# Table of crystals of space group I4mm with volume per atom, Poisson's ratio, elastic constant C13 and Debye temperature

What follows is a table of 10 crystals of space group I4mm. The volume per atom, Poisson's ratio, elastic constant C13 and Debye temperature in it were calculated at the MACE-MPA-0 level with MACE.

```
crystal    volume per atom (Å³)  Poisson's ratio  C13 (GPa)  elastic Debye temperature (K)
ZrTi2N2O                 10.808             0.35      200.7                          575.7
Hf2TiCN2                 11.269             0.24      152.1                          591.2
HfNb2CN2                 11.371             0.31      157.4                          543.5
CoNiRu                   12.018             0.27      170.2                          501.3
Al3CuRu                  13.586             0.29      107.2                          491.0
CoNiRuSi6                13.819             0.40      169.5                          383.8
Pd4SiGe3                 15.497             0.36       81.2                          258.9
LiGdAl3                  19.363             0.26       45.2                          362.9
LaInRh2Sb                22.607             0.37       69.2                          189.4
Ca4SnAs                  30.305             0.25       21.8                          273.9
```

As a rough rule, crystals with a higher Debye temperature here tend to have a smaller volume per atom, though not in every case. Hf2TiCN2 and ZrTi2N2O go against the trend. The Debye temperature is higher for Hf2TiCN2 (591.2 K versus 575.7 K), but the volume per atom of Hf2TiCN2 (11.269 Å³) is larger than that of ZrTi2N2O (10.808 Å³).

If you sort by volume per atom, Ca4SnAs comes out on top with 30.305 Å³ and ZrTi2N2O at the bottom with 10.808 Å³. Splitting the table helps here: 3 crystals contain nitrogen, with a mean volume per atom of 11.149 Å³, while the others average 18.171 Å³.